### Table of change in volume per atom and distance to the site's neighbours for point defects in crystals that contain silver

The change in volume per atom and distance to the site's neighbours given here for 12 point defects in crystals that contain silver were calculated, with PBE as the method and VASP as the code.

| crystal | crystal structure | defect | change in volume (%) | mean distance to neighbours (Å) |
|---|---|---|---|---|
| AgAu | R-3m | 12.5% Cd | 0.8 | 2.9491 |
| Ag2PbO2 | C2/c | 25% Zn | -1.3 | 1.8846 |
| NaAg2 | cubic Laves | Ti-doped, cell of 24 atoms | -1.8 | 3.2862 |
| NaTa2AgS6 | C2/m | W-doped, cell of 30 atoms | -0.8 | 2.5423 |
| Sr2Zn5Ag5 | P6mm | 20% Pd | -1.7 | 2.7478 |
| InAgO2 | P6_3/mmc | Pb-doped, cell of 32 atoms | 2.2 | 2.2942 |
| CuAgAs2Te2 | Pmn2_1 | Br-doped, cell of 24 atoms | 0.2 | 2.8377 |
| Mg2CuAgSb2 | R3m | Cd-doped, cell of 24 atoms | 4.0 | 2.9402 |
| Ag3AsS4 | P-43m | Bi-doped, cell of 32 atoms | 2.6 | 2.6291 |
| AgCl | rock salt | 12.5% S | 0.8 | 2.5544 |
| InAgSe2 | I-42d | Sn-doped, cell of 32 atoms | 0.7 | 2.7182 |
| Ag2O | Pn-3m | N-doped, cell of 24 atoms | -1.2 | 2.0157 |

Of all entries, Ti-doped NaAg2 has the largest distance to the site's neighbours (3.2862 Å), while Ag2PbO2 with 25% Zn has the smallest (1.8846 Å). For these crystals, knowing the change in volume per atom tells you little about the distance to the site's neighbours. Splitting the table helps here: 3 crystals contain oxygen, with a mean distance to the site's neighbours of 2.0648 Å, while the other crystals average 2.8006 Å.